Below you will find 10 crystals of space group P4/mmm, each with its formation energy, volume per atom and density as calculated in CP2K with optB88-vdW.

```
crystal	formation energy (eV/atom)	volume per atom (Å³)	density (g/cm³)
ZnRu2Sn	0.205	15.664	10.236
ZnRu2Ge	0.015	14.090	10.022
PtPbTeSe	-0.083	26.104	9.683
LaCd2Ru2B	-0.127	18.922	8.434
CdPtTeSe	-0.173	23.239	9.183
PtW	-0.191	15.607	20.158
ZnPtTeSe	-0.196	21.347	9.082
NaBi	-0.323	29.770	6.470
TaMoC2	-0.361	10.888	11.474
TiTaC2	-0.968	10.713	9.797
```

- The density ranges from 6.470 g/cm³ for NaBi up to 20.158 g/cm³ for PtW.
- As a rough guide, the crystals whose volume per atom is larger are mostly the ones whose density is lower.
- Compare PtPbTeSe with LaCd2Ru2B: the volume per atom is 26.104 Å³ for PtPbTeSe and 18.922 Å³ for LaCd2Ru2B, so PtPbTeSe has the larger volume per atom. Even so, its density of 9.683 g/cm³ is higher than the 8.434 g/cm³ of LaCd2Ru2B.
- PtPbTeSe is denser than LaCd2Ru2B even with its larger volume per atom. The whole explanation is atomic mass: the mean for PtPbTeSe is 152.21 u, for LaCd2Ru2B it is 96.11 u. Density being mean atomic mass over volume per atom, the heavier atoms decide it.
- PtW and TiTaC2 go against the trend as well. The volume per atom of PtW is larger (15.607 Å³ compared with 10.713 Å³), but its density (20.158 g/cm³) is higher than that of TiTaC2 (9.797 g/cm³).
- You might expect the crystal with more room per atom to be less dense, but PtW is the denser one. Its atoms average 189.46 u, compared with 63.21 u in TiTaC2. As density is mean atomic mass divided by volume per atom, the higher mass is what tips the balance.
- Although ZnRu2Sn and PtW hardly differ in volume per atom (15.664 Å³, 15.607 Å³), they differ clearly in density (10.236 g/cm³, 20.158 g/cm³).